The table below lists the defect formation energy, maximum shift of a host atom and outward shift of the neighbours of 9 point defects in crystals that contain titanium, calculated with PBEsol in the unnamed code.

| crystal | crystal structure | defect | defect formation energy (eV) | max. shift of a host atom (Å) | mean outward shift of neighbours (Å) |
|---|---|---|---|---|---|
| TiO2 | I4_1/amd | O vacancy, cell of 29 atoms | 5.00 | 0.22 | 0.21 |
| TiSi3O8 | P2/m | Si vacancy (site 1 of 2), cell of 47 atoms | 14.31 | 0.17 | 0.14 |
| Ti2SiGeO8 | Immm | Ti vacancy, cell of 35 atoms | 14.10 | 0.27 | 0.10 |
| Ti4HgPbC2 | P-6m2 | Ti vacancy (site 1 of 2), cell of 31 atoms | 4.22 | 0.09 | 0.09 |
| TiVSi2Ge2 | F222 | Ge-on-Ti antisite, cell of 36 atoms | 4.68 | 0.11 | 0.07 |
| Ba2ZrTiO6 | P4mm | O vacancy (next to 2 Zr), cell of 29 atoms | 6.64 | 0.12 | 0.06 |
| TiCrC2 | R-3m | Ti-on-Cr antisite, cell of 28 atoms | -1.69 | 0.04 | 0.04 |
| TiNbAl2Ru4 | R-3m | Al vacancy, cell of 31 atoms | 5.28 | 0.04 | 0.00 |
| TiO | P-62m | O vacancy, cell of 35 atoms | -0.04 | 0.06 | -0.02 |

The defect formation energy is highest for the Si vacancy in TiSi3O8, where it reaches 14.31 eV, and lowest for the Ti-on-Cr antisite in TiCrC2, where it comes to -1.69 eV. The table suggests that the defect formation energy generally follows the maximum shift of a host atom: crystals whose maximum shift of a host atom is larger mostly have a defect formation energy that is higher too. Looking closely, the Ti vacancy in Ti4HgPbC2 and the Al vacancy in TiNbAl2Ru4 do not fit the pattern. The maximum shift of a host atom is 0.09 Å for the Ti vacancy in Ti4HgPbC2 and 0.04 Å for the Al vacancy in TiNbAl2Ru4, while the defect formation energy is 4.22 eV for the Ti vacancy in Ti4HgPbC2 and 5.28 eV for the Al vacancy in TiNbAl2Ru4, so the defect formation energy of the Ti vacancy in Ti4HgPbC2 is lower. The 3 crystals that contain silicon have a mean defect formation energy of 11.03 eV, while the remaining ones average 3.23 eV. The defects considered here are neutral, and their energies refer to atoms exchanged with the pure elements.